**Gap between filled and empty levels and maximum atomic spin moment in a set of point defects in crystals that contain tin**

Using VASP 6.6.1 at the r2SCAN level, I obtained the gap between filled and empty levels and maximum atomic spin moment for 9 point defects in crystals that contain tin, as tabulated below.

| crystal | crystal structure | defect | gap between filled and empty levels (eV) | max. spin moment of an atom (μB) |
|---|---|---|---|---|
| Sn3N4 | Fd-3m | In-doped, cell of 28 atoms | 0.000 | 0.11 |
| Cu2ZnSnSe4 | I-4 | Ni-doped, cell of 32 atoms | 0.000 | 0.88 |
| NiSnF6 | R-3 | In-doped, cell of 32 atoms | 0.000 | 1.94 |
| ZnSnO3 | R32 | Zn vacancy, cell of 39 atoms | 0.136 | 0.24 |
| ZnAg2SnS4 | Pmn2_1 | As-doped, cell of 32 atoms | 0.153 | 0.25 |
| Ca2SnO4 | Pbam | Au-doped, cell of 28 atoms | 0.585 | 0.34 |
| HfSn3O8 | C222 | Sn vacancy (site 2 of 2), cell of 35 atoms | 0.670 | 0.74 |
| GeSn3O8 | Cmmm | V-doped, cell of 24 atoms | 1.026 | 1.01 |
| Ge3SnO8 | Cmmm | N-doped, cell of 24 atoms | 1.621 | 0.62 |

The maximum atomic spin moment ranges from 0.11 μB for In-doped Sn3N4 to 1.94 μB for In-doped NiSnF6. Within this table, the maximum atomic spin moment and the gap between filled and empty levels appear to be unrelated.